### Crystals that contain silicon: bulk modulus, Young's modulus and mean nearest-neighbour distance

For 11 crystals that contain silicon, the bulk modulus, Young's modulus and mean nearest-neighbour distance given below were calculated with r2SCAN using the unnamed code. Mean atomic mass is fixed by the formula and needs no calculation.

| crystal | structure | bulk modulus (GPa) | mean atomic mass (u) | Young's modulus (GPa) | mean nearest-neighbour distance (Å) |
|---|---|---|---|---|---|
| PtSi | zinc blende | 135 | 112 | 8.7 | 2.3330 |
| LiIr2Si | Heusler | 253 | 105 | 356.9 | 2.4982 |
| WSi2 | P6_222 | 238 | 80 | 403.9 | 2.5629 |
| LiCoIrSi | F-43m | 219 | 72 | 315.6 | 2.4303 |
| Nb2Si | CdI2 type | 155 | 71 | 124.4 | 2.5321 |
| NbWSi4 | C2/m | 204 | 65 | 403.7 | 2.6348 |
| ZnCo2Si | P4/mmm | 207 | 53 | 235.7 | 2.3710 |
| SiGe | C2/m | 84 | 50 | 151.6 | 2.3766 |
| ZrSiC2 | P3m1 | 167 | 36 | 101.8 | 1.9825 |
| Si5Ge | C2/m | 93 | 36 | 161.6 | 2.3643 |
| SiC | C2/m | 201 | 20 | 394.5 | 1.7598 |

WSi2 has the highest Young's modulus in the table, at 403.9 GPa, and PtSi the lowest, at 8.7 GPa. Crystals with a higher Young's modulus generally have a higher bulk modulus. Although the Young's modulus of Si5Ge is higher than that of ZrSiC2 (161.6 GPa against 101.8 GPa), its bulk modulus is lower (93 GPa against 167 GPa).